### Elastic constant C13, maximum zone-centre phonon frequency without LO shift and elastic constant C11 across crystals of space group P3m1

The table below lists elastic constant C13, maximum zone-centre phonon frequency without LO shift and elastic constant C11 for 9 crystals of space group P3m1, all calculated with PET-OMAD-S in UPET.

```
crystal     C13 (GPa)  max. phonon at Γ, no LO shift (cm⁻¹)  C11 (GPa)
Ta3VC2N2        167.5                                   675     505.74
Ga3AlN4          92.2                                   748     342.30
AlGaInSb3        26.0                                   309      78.28
TiTa4WC6        225.9                                   709     495.97
Hg6Te3Se2S       31.5                                   237      61.58
Mg3ZnHg2S6       43.6                                   386      82.07
ZnCdSe2          38.3                                   208      79.22
Ag9Pd5           88.3                                   213     203.40
GaIn3Sb4         23.4                                   197      69.72
```

In most cases the crystal with the higher elastic constant C13 also has the higher maximum zone-centre phonon frequency without LO shift. Not every pair follows it. For ZnCdSe2 the elastic constant C13 is 38.3 GPa and for AlGaInSb3 it is 26.0 GPa, but the maximum zone-centre phonon frequency without LO shift of ZnCdSe2 (208 cm⁻¹) is lower than that of AlGaInSb3 (309 cm⁻¹). Of all crystals in the table, Ga3AlN4 has the highest maximum zone-centre phonon frequency without LO shift (748 cm⁻¹) and GaIn3Sb4 the lowest maximum zone-centre phonon frequency without LO shift (197 cm⁻¹).